Computed values for crystals of three elements: longitudinal speed of sound, bulk modulus and heat capacity at 300 K

What follows is a table of 8 crystals of three elements. The longitudinal speed of sound, bulk modulus and heat capacity at 300 K given for each were calculated in VASP with PBEsol.

```
crystal,structure,longitudinal speed of sound (km/s),bulk modulus (GPa),isobaric heat capacity at 300 K (J/(K·mol of atoms))
ZrV2B6,R-3m,10.1,272,15.9
TiRu2Si,P4/mmm,7.1,264,22.5
HfAlNi2,Heusler,5.0,175,24.2
AlIn3Sb4,P-4m2,3.7,45,23.9
Pd6SnPb,Fm-3m,4.5,169,25.0
Mg4GePb,P4/mmm,4.5,46,24.0
Zr2HfB6,R-3m,8.6,256,16.1
MgCd3Te4,P-4m2,3.3,40,24.2
```

Of all the crystals in the table, ZrV2B6 has the highest bulk modulus, 272 GPa, and MgCd3Te4 the lowest, 40 GPa. As a broad tendency, the crystals with the higher longitudinal speed of sound are also those with the higher bulk modulus, but the tendency admits exceptions. Compare Zr2HfB6 with TiRu2Si. The longitudinal speed of sound is 8.6 km/s for Zr2HfB6 and 7.1 km/s for TiRu2Si, so that of Zr2HfB6 is higher. Even so, the bulk modulus of Zr2HfB6, 256 GPa, is lower than that of TiRu2Si, 264 GPa.